## Calculated ionisation energy, band gap and mean nearest-neighbour distance of sheets that contain chlorine

For 6 sheets that contain chlorine, we calculated ionisation energy, band gap and mean nearest-neighbour distance with vdW-DF-cx in SIESTA. The results are in the table.

```
crystal,form,ionisation energy (eV),band gap (eV),mean nearest-neighbour distance (Å)
CrCl3,2 layers,6.432,1.671,2.34
ZrNCl,2 layers,6.627,1.746,2.34
ZnCl2,5 layers,7.693,3.939,2.31
AlCl3,single layer,7.831,5.413,2.35
CdCl2,4 layers,7.865,3.715,2.65
YCl3,2 layers,8.230,4.717,2.64
```

The mean nearest-neighbour distance and the ionisation energy mostly go together: a larger mean nearest-neighbour distance usually means a higher ionisation energy. Not all crystals follow this. CrCl3 has a larger mean nearest-neighbour distance than ZnCl2, 2.34 Å against 2.31 Å. Its ionisation energy, 6.432 eV, is still lower than the 7.693 eV of ZnCl2. Across the table, the mean nearest-neighbour distance ranges from 2.31 Å for ZnCl2 to 2.65 Å for CdCl2.